Calculations with vdW-DF-cx in SIESTA gave the minimum direct gap and lattice parameter a of 6 crystals of space group P-4m2. These values are collected in the table. The mean atomic mass was worked out from the formula. The calculations did not produce it.

| crystal | minimum direct gap (eV) | mean atomic mass (u) | a (Å) |
|---|---|---|---|
| HfTi3O8 | 2.3 | 37.51 | 3.4312 |
| SiSnC2 | 2.0 | 42.70 | 3.3346 |
| RbTiCuN2 | 1.3 | 44.98 | 3.5789 |
| ZrSnO4 | 1.6 | 45.66 | 3.6062 |
| Si3Sn | 0.5 | 50.74 | 4.0629 |
| AgGaS2 | 0.7 | 60.43 | 3.7490 |

For HfTi3O8, the minimum direct gap is 2.3 eV. No other crystal here reaches that. At the other end stands Si3Sn, with 0.5 eV. Where the mean atomic mass is higher, the minimum direct gap is mostly smaller. Check ZrSnO4 and RbTiCuN2 for yourself. ZrSnO4 has the higher mean atomic mass (45.66 u, against 44.98 u for RbTiCuN2), yet its minimum direct gap (1.6 eV) is larger than that of RbTiCuN2 (1.3 eV).